Calculated values only: mean nearest-neighbour distance and density of states near the Fermi level of 12 crystals of space group I4/mmm that contain selenium, obtained with VASP at the PBEsol level.

| crystal | mean nearest-neighbour distance (Å) | DOS within 0.2 eV of the Fermi level (states/eV per atom) |
|---|---|---|
| As2SeO2 | 2.2818 | 0.065 |
| Ba2Fe2H2Se2O | 2.4276 | 0.419 |
| Nb2Se5 | 2.4301 | 0.533 |
| Zn4SnSe5 | 2.6133 | 0.194 |
| Zn3Te2Se | 2.6790 | 0.406 |
| Cd3Se2S | 2.7370 | 0.237 |
| Cd4SnSe5 | 2.8070 | 0.171 |
| Cd2SnSe3 | 2.8150 | 0.212 |
| Hg4SnSe5 | 2.8285 | 0.338 |
| Cd5Te4Se | 2.9037 | 0.432 |
| Hg5Te4Se | 2.9074 | 0.532 |
| In2Se | 3.1097 | 0.205 |

Plotted against each other, mean nearest-neighbour distance and density of states near the Fermi level show no clear pattern for these crystals.